Ionisation energy, band gap and electron affinity of films with (110) faces from calculation

For 9 films with (110) faces I calculated the ionisation energy, band gap and electron affinity with PBE+D3, running the calculations in VASP. The results are in the table that follows. Before these calculations, I relaxed the crystal structures with PBE.

```
crystal	crystal structure	film	ionisation energy (eV)	band gap (eV)	electron affinity (eV)
InSb(110)	zinc blende	14.1 Å	4.5	0.41	4.118
MgZnO2(110)	P4/mmm	8.6 Å	4.6	1.18	3.417
CuInS2(110)	I-42d	9.9 Å	5.1	0.61	4.483
SiC(110)	zinc blende	9.3 Å, H-capped	5.1	2.03	3.068
NaS2(110)	I-42d	3.4 Å	5.2	2.34	2.908
CdO(110)	zinc blende	10.9 Å	5.7	0.48	5.197
RbKCl2(110)	P4/mmm	19.7 Å	6.1	4.76	1.292
SiO2(110)	C222_1	13.1 Å	6.5	1.58	4.928
SiCO4(110)	C222_1	4.5 Å	8.6	6.34	2.223
```

A larger band gap usually goes with a higher ionisation energy here. Compare SiC(110) with CdO(110). Although SiC(110) has the larger band gap, 2.03 eV against 0.48 eV, its ionisation energy of 5.1 eV is lower than that of CdO(110), 5.7 eV. Averaged over the 3 crystals that contain silicon, the ionisation energy is 6.7 eV, compared with 5.2 eV for the remaining crystals. I find the highest ionisation energy for SiCO4(110), 8.6 eV, and the lowest for InSb(110), 4.5 eV.